Computed minimum direct gaps of crystals that contain nitrogen

We calculated the minimum direct gaps of 10 crystals that contain nitrogen with PBEsol. The calculations were run in Quantum ESPRESSO 7.5, and the results are collected in the table below. The crystal structures were relaxed beforehand with PBE, a different method from the one used for the values here. The mean atomic mass is given from the formula of each crystal. No calculation of the structure enters it.

| crystal | mean atomic mass (u) | minimum direct gap (eV) |
|---|---|---|
| ScAlInN3 (P-3m1) | 38.1 | 1.36 |
| Sc3AlN4 (C2/m) | 27.2 | 1.30 |
| Si3N4 (I-43d) | 20.0 | 4.10 |
| GaAlN2 (P-4m2) | 31.2 | 2.60 |
| ScAlN2 (P3m1) | 25.0 | 3.12 |
| Si3Ge3N8 (P-6) | 29.6 | 2.96 |
| AlN (P6_3/mmc) | 20.5 | 3.19 |
| Si5GeN8 (R-3m) | 23.2 | 2.27 |
| Al2InN3 (Cm) | 35.1 | 1.69 |
| GaIn2BN4 (Pm) | 45.8 | 0.42 |

Of the crystals listed, Si3N4 has the largest minimum direct gap, at 4.10 eV, and GaIn2BN4 has the smallest minimum direct gap, at 0.42 eV. The mean atomic mass and the minimum direct gap tend to run in opposite directions here. Where the mean atomic mass is higher, the minimum direct gap is mostly smaller. Compare GaAlN2 with Sc3AlN4: the mean atomic mass of GaAlN2 is higher (31.2 u against 27.2 u), while its minimum direct gap is larger (2.60 eV against 1.30 eV). This runs against the tendency. Si3Ge3N8 and Si5GeN8 likewise go against the tendency. Of the two, Si3Ge3N8 has the higher mean atomic mass (29.6 u, compared with 23.2 u for Si5GeN8), and still its minimum direct gap of 2.96 eV is larger than the 2.27 eV of Si5GeN8. The 3 crystals that contain indium have a mean minimum direct gap of 1.16 eV. For the others the mean is 2.79 eV.